## Calculated ionisation energy, electron affinity and band gap for sheets that contain oxygen

We use SIESTA 5.4.2 with LDA to calculate the ionisation energy, electron affinity and band gap of 7 sheets that contain oxygen. The table shows the results. The calculations use crystal structures that we relax beforehand with r2SCAN+rVV10.

```
crystal,form,ionisation energy (eV),electron affinity (eV),band gap (eV)
B2O3,2 layers,7.648,3.0,4.67
MgH2O2,2 layers,4.674,0.7,3.97
HfSnO3,single layer,5.577,2.2,3.39
NbSn2BiO6,single layer,5.615,2.9,2.69
Hg2MoO4,2 layers,6.583,4.5,2.09
TiGeO3,single layer,5.887,4.2,1.71
WMoO6,2 layers,8.716,7.5,1.22
```

Crystals with a larger electron affinity tend to have a higher ionisation energy as well. The trend breaks for Hg2MoO4 and B2O3. Although the electron affinity of Hg2MoO4 is larger (4.5 eV, compared with 3.0 eV for B2O3), the ionisation energy of Hg2MoO4 is lower (6.583 eV, compared with 7.648 eV).